Point defects in crystals that contain indium: maximum shift of a host atom and defect formation energy

For 16 point defects in crystals that contain indium the table gives maximum shift of a host atom and defect formation energy, each value calculated at the PET-MAD-S 1.6 level with UPET.

| crystal | crystal structure | defect | max. shift of a host atom (Å) | defect formation energy (eV) |
|---|---|---|---|---|
| InAgS2 | Fdd2 | In interstitial, −1% biaxial strain in the (110) plane, cell of 33 atoms | 2.004 | 1.8 |
| InAlSb2 | P-4m2 | Sb vacancy, cell of 31 atoms | 0.693 | 2.8 |
| Na2Li4InSb | R-3m | Sb-on-Li antisite (next to 3 In, 6 Li, 4 Na and 1 Sb), cell of 32 atoms | 0.553 | -0.6 |
| AlInSbP | R3m | Al-on-Sb antisite, cell of 28 atoms | 0.377 | 0.5 |
| AlIn4As4P | Cm | In vacancy (site 1 of 4), cell of 29 atoms | 0.326 | 3.9 |
| In2AsP | P-4m2 | P vacancy, cell of 31 atoms | 0.287 | 2.6 |
| In3Au2Sb | R3m | Au vacancy (next to 7 In and 1 Sb), +2% biaxial strain in the (0001) plane, cell of 23 atoms | 0.264 | 0.8 |
| In4Te3 | R-3m | In-on-Te antisite (site 2 of 2), cell of 28 atoms | 0.240 | 1.7 |
| Al2GaInN4 | P-42m | Al-on-In antisite, cell of 32 atoms | 0.192 | -3.3 |
| LiInAg2 | Heusler | In vacancy, cell of 31 atoms | 0.190 | 1.5 |
| AlIn3SbAs3 | R3m | Al-on-In antisite, cell of 32 atoms | 0.151 | -0.3 |
| LuMgGa3In3 | P-4m2 | Mg-on-Ga antisite (next to 2 Ga, 6 In, 2 Lu and 2 Mg), cell of 32 atoms | 0.141 | -0.3 |
| GaInSbAs | Pm | Ga-on-In antisite (site 2 of 2), cell of 32 atoms | 0.133 | -0.1 |
| Al2GaInSb4 | I-42m | In-on-Al antisite, cell of 32 atoms | 0.128 | 0.1 |
| GaInAsN | R3m | As-on-Ga antisite, cell of 28 atoms | 0.098 | 2.1 |
| In7Pt3 | Im-3m | Pt interstitial, cell of 41 atoms | 0.089 | 2.1 |

The In interstitial in InAgS2 comes out with the largest maximum shift of a host atom in the table, 2.004 Å, while the Pt interstitial in In7Pt3 has the smallest, 0.089 Å. In this table the defect formation energy and the maximum shift of a host atom don't show any clear relation to each other.

These are neutral defects, and each energy is for atoms exchanged with the pure elements.